The table lists distance to the site's neighbours and change in volume per atom for 7 point defects in crystals that contain selenium. All values were calculated with PBE+D3(BJ) in VASP.

```
crystal    crystal structure                      defect  mean distance to neighbours (Å)  change in volume (%)
Mo3TeSe4S                 Cm  Sb-doped, cell of 27 atoms                           2.7080                 -0.25
Sn2Se3S                 P2/m                      25% Sb                           2.7083                  0.93
Mo2Se3S                P-6m2                     5.56% I                           2.7539                  0.97
GaIn3Se4                P3m1  Hg-doped, cell of 32 atoms                           2.7169                  0.44
PtSn2Se5S                 Cm                      20% As                           2.6583                 -5.88
Sb2Te2Se                  Cm                     6.25% I                           3.2265                  1.13
Sn4Se3S5                  Pm   I-doped, cell of 24 atoms                           3.0344                  2.89
```

On the whole, distance to the site's neighbours follows change in volume per atom: where the change in volume per atom is larger, the distance to the site's neighbours tends to be larger. Sn2Se3S with 25% Sb and Hg-doped GaIn3Se4 go against this: Sn2Se3S with 25% Sb has the larger change in volume per atom of the two (0.93 % against 0.44 %), yet its distance to the site's neighbours is smaller, 2.7083 Å against 2.7169 Å. Distance to the site's neighbours ranges from 2.6583 Å for PtSn2Se5S with 20% As up to 3.2265 Å for Sb2Te2Se with 6.25% I.